### Films that contain ruthenium, density of states near the Fermi level, surface energy and mean nearest-neighbour distance

The table gives density of states near the Fermi level, surface energy and mean nearest-neighbour distance for 8 films that contain ruthenium, calculated with PBE in GPAW 26.7.0.

```
crystal,crystal structure,film,DOS within 0.2 eV of the Fermi level (states/eV per atom),surface energy (J/m²),mean nearest-neighbour distance (Å)
LiGa2Ru(110),Heusler,10.7 Å,0.47,0.97,2.58
Hf2NiRu(110),Heusler,4.5 Å,0.79,1.66,2.60
Cu2Ru(001),I4/mmm,5.8 Å,0.90,1.57,2.56
TaAlNiRu(110),P4mm,4.3 Å,0.68,1.82,2.50
TiRu(110),CsCl type,6.5 Å,0.77,2.54,2.62
RuMo(11-20),WC type,5.5 Å,1.20,2.63,2.59
Al6Cu2Ru(10-10),P-3m1,10.6 Å,0.48,1.46,2.48
ScHfRu2(110),P4/mmm,9.1 Å,0.92,2.19,2.72
```

The density of states near the Fermi level is highest for RuMo(11-20) and lowest for LiGa2Ru(110). Broadly, density of states near the Fermi level rises with surface energy. The tendency fails for TaAlNiRu(110) and Cu2Ru(001): surface energy 1.82 J/m² against 1.57 J/m², density of states near the Fermi level 0.68 states/eV per atom against 0.90 states/eV per atom. The crystal with the higher surface energy, TaAlNiRu(110), has the lower density of states near the Fermi level.